## Table of density, volume per atom and band gap for crystals that contain oxygen

This table holds calculated density, volume per atom and band gap for 12 crystals that contain oxygen. The method is PBE+D3(BJ), the program SIESTA. The mean atomic mass is not a calculated result but follows from the formula.

<table>
<tr><th>crystal</th><th>structure</th><th>density (g/cm³)</th><th>mean atomic mass (u)</th><th>volume per atom (Å³)</th><th>band gap (eV)</th></tr>
<tr><td>MgSiO3</td><td>R-3</td><td>3.726</td><td>20.08</td><td>8.95</td><td>5.86</td></tr>
<tr><td>SiO2</td><td>rutile</td><td>4.175</td><td>20.03</td><td>7.97</td><td>5.03</td></tr>
<tr><td>GeO2</td><td>P3_221</td><td>4.325</td><td>34.88</td><td>13.39</td><td>2.88</td></tr>
<tr><td>CaZn3O4</td><td>P-43m</td><td>4.719</td><td>37.53</td><td>13.21</td><td>1.64</td></tr>
<tr><td>AlGaO3</td><td>Cm</td><td>4.729</td><td>28.94</td><td>10.16</td><td>3.00</td></tr>
<tr><td>LaAsO4</td><td>I4_1/amd</td><td>5.020</td><td>46.30</td><td>15.32</td><td>3.55</td></tr>
<tr><td>MgZn6O7</td><td>Imm2</td><td>5.166</td><td>37.76</td><td>12.14</td><td>1.10</td></tr>
<tr><td>MgZnCdO3</td><td>Cmc2_1</td><td>5.184</td><td>41.68</td><td>13.35</td><td>1.03</td></tr>
<tr><td>Ba4Sb2O</td><td>I4/mmm</td><td>5.415</td><td>115.55</td><td>35.43</td><td>0.89</td></tr>
<tr><td>MgCdO2</td><td>P4/mmm</td><td>5.931</td><td>42.18</td><td>11.81</td><td>0.38</td></tr>
<tr><td>Ag2O</td><td>Pn-3m</td><td>7.061</td><td>77.25</td><td>18.16</td><td>0.00</td></tr>
<tr><td>CdO</td><td>rock salt</td><td>8.007</td><td>64.20</td><td>13.32</td><td>0.00</td></tr>
</table>

In most cases, the crystals with the higher density have the smaller band gap. Compare LaAsO4 with GeO2: density 5.020 g/cm³ against 4.325 g/cm³, band gap 3.55 eV against 2.88 eV. The density of LaAsO4 is higher, and still its band gap is larger. At 8.007 g/cm³, the density of CdO is the highest in the table. At 3.726 g/cm³, that of MgSiO3 is the lowest. The 3 crystals that contain cadmium have a mean density of 6.374 g/cm³, the others one of 4.926 g/cm³.